Calculated values of band gap, ionisation energy and electron affinity for 12 films that contain caesium are collected in the table. All calculations used HSE06 and were run in VASP. Geometries come from a separate, earlier relaxation with PBEsol.

| crystal | crystal structure | film | band gap (eV) | ionisation energy (eV) | electron affinity (eV) |
|---|---|---|---|---|---|
| Cs2WI2Cl4(110) | – | 7 Å, I at the surface | 0.3 | 4.8 | 4.5 |
| Cs2WBr2Cl4(110) | – | 7 Å, Br at the surface | 0.5 | 4.8 | 4.4 |
| Cs2Ga2Br3Cl3(110) | Fmm2 | 15.0 Å | 1.7 | 5.9 | 4.2 |
| Cs2PtBr6(110) | – | 8 Å, Br at the surface | 2.8 | 7.2 | 4.5 |
| CsAgCl2(001) | – | 14 Å, Ag at the surface | 3.6 | 7.9 | 4.3 |
| Cs2SnBrCl5(100) | I4mm | 14.8 Å | 3.6 | 7.9 | 4.3 |
| CsI(110) | CsCl type | 12.7 Å | 4.4 | 5.6 | 1.2 |
| Cs2RbBr3(001) | – | 10 Å, Cs at the surface | 5.3 | 6.3 | 1.0 |
| CsF(110) | rock salt | 17.1 Å | 5.7 | 6.6 | 0.8 |
| CsSO2F(010) | Pnma | 12.6 Å | 5.9 | 7.5 | 1.6 |
| CsRbTiF6(11-20) | P3m1 | 12.1 Å | 6.6 | 9.4 | 2.8 |
| CsHF2(100) | – | 9 Å, F at the surface | 8.1 | 9.1 | 0.9 |

Ordered by band gap, the crystals fall roughly into the reverse order of electron affinity. CsRbTiF6(11-20) is an exception: its band gap is larger than that of Cs2RbBr3(001) (6.6 eV against 5.3 eV), yet its electron affinity is larger (2.8 eV against 1.0 eV).